Crystals of space group I4/m that contain sulfur: lattice parameter a and formation energy

Each row of the table is one of 10 crystals of space group I4/m that contain sulfur, and the columns give the lattice parameter a and formation energy. These numbers were not measured but calculated, with PET-OMat-S in UPET.

| crystal | a (Å) | formation energy (eV/atom) |
|---|---|---|
| In6TeSe2S12 | 7.413 | -0.339 |
| In6Te2SeS12 | 7.528 | -0.357 |
| Sr2CdTeS6 | 6.760 | -0.768 |
| Sr2CdMoS6 | 6.454 | -0.970 |
| V5S4 | 8.944 | -0.909 |
| Nb5S4 | 9.674 | -0.878 |
| Sr2CdWS6 | 6.665 | -0.987 |
| Hf5S4 | 10.067 | -1.110 |
| Sr2CaReS6 | 6.767 | -1.174 |
| Pb5TeS4 | 9.674 | -0.494 |

It is natural to ask whether the lattice parameter a and the formation energy are linked. For the crystals in this table, there is no clear sign that they are.